**Change in volume per atom, maximum gap near the Fermi level, maximum atomic spin moment and distance to the site's neighbours of point defects in crystals that contain oxygen**

This brief collects calculated values of change in volume per atom, maximum gap near the Fermi level, maximum atomic spin moment and distance to the site's neighbours for 7 point defects in crystals that contain oxygen. All calculations were done with PBEsol in CP2K.

```
crystal,crystal structure,defect,change in volume (%),max. gap near the Fermi level (eV),max. spin moment of an atom (μB),mean distance to neighbours (Å)
Si2N2O,Cmc2_1,25% Sb,5.584,2.0,0.93,2.49
ZrSiGeSnO8,Pm,12.5% N,1.854,0.8,0.96,2.02
SnSiO4,Cmmm,12.5% N,1.756,0.8,0.97,2.07
HfTi3O8,Cm,12.5% N,1.729,0.6,0.84,1.92
TiO2,C2,25% Al,1.720,3.1,0.49,1.76
HfTiO4,Pmc2_1,6.25% N,1.478,1.3,0.81,1.89
Ba2ZrHfO6,Fm-3m,25% V,-1.872,1.5,1.04,2.01
```

On the whole, the distance to the site's neighbours and the change in volume per atom rise together: a larger distance to the site's neighbours mostly goes with a larger change in volume per atom. Compare Ba2ZrHfO6 with 25% V with TiO2 with 25% Al: the distance to the site's neighbours is 2.01 Å for Ba2ZrHfO6 with 25% V and 1.76 Å for TiO2 with 25% Al, so Ba2ZrHfO6 with 25% V has the larger distance to the site's neighbours. Its change in volume per atom, however, is smaller, -1.872 % against 1.720 %.

Compare ZrSiGeSnO8 with 12.5% N (distance to the site's neighbours 2.02 Å, change in volume per atom 1.854 %) with Ba2ZrHfO6 with 25% V (distance to the site's neighbours 2.01 Å, change in volume per atom -1.872 %): the first property is nearly equal, the second is not. The 3 crystals that contain silicon have a mean distance to the site's neighbours of 2.19 Å, while the others have a mean of 1.90 Å.